For 7 crystals of space group P-4m2, the formation energy and density of states near the Fermi level were calculated at the PBEsol level using VASP. The results are collected in the following table. The mean atomic mass is not a result of the calculations. It follows directly from the chemical formula.

```
crystal,mean atomic mass (u),formation energy (eV/atom),DOS within 0.2 eV of the Fermi level (states/eV per atom)
HfWS4,82,-0.675,0.7
Ca2Ga3Pb3,114,-0.297,0.4
La3Sc3Zn2C2,71,-0.178,0.9
LuMgIn3Tl3,145,-0.130,0.5
Fe3Ni3Pt2,92,-0.129,1.0
Ni3Pt3P2,103,-0.127,0.9
Al3Ga3Cd2,64,0.096,0.4
```

The density of states near the Fermi level and the mean atomic mass show no clear relation in this table.